Table of volume per atom, band gap, formation energy and density for crystals of space group Fd-3m

The following table contains calculated volume per atom, band gap, formation energy and density for 6 crystals of space group Fd-3m. The calculations were done with PBE in CP2K 2026.2. As is usual for PBE, the calculated band gaps are likely smaller than measured values.

<table>
<tr><th>crystal</th><th>volume per atom (Å³)</th><th>band gap (eV)</th><th>formation energy (eV/atom)</th><th>density (g/cm³)</th></tr>
<tr><td>V2Pb2O7</td><td>12.71</td><td>0.15</td><td>-1.776</td><td>7.5</td></tr>
<tr><td>CsAlO2</td><td>17.33</td><td>4.28</td><td>-2.494</td><td>4.6</td></tr>
<tr><td>Al3Te4</td><td>28.83</td><td>0.00</td><td>-0.396</td><td>4.9</td></tr>
<tr><td>Ga3Te4</td><td>30.15</td><td>0.00</td><td>-0.285</td><td>5.7</td></tr>
<tr><td>CsMo2Se6</td><td>33.11</td><td>0.00</td><td>-0.277</td><td>4.4</td></tr>
<tr><td>In3Te4</td><td>35.83</td><td>0.00</td><td>-0.369</td><td>5.7</td></tr>
</table>

There is a general tendency for the volume per atom to be smaller when the band gap is larger. This does not hold for CsAlO2 and V2Pb2O7. Although the band gap of CsAlO2 is larger (4.28 eV compared with 0.15 eV), its volume per atom of 17.33 Å³ is larger than the 12.71 Å³ of V2Pb2O7. The smallest volume per atom in this set is that of V2Pb2O7 (12.71 Å³), and the largest is that of In3Te4 (35.83 Å³).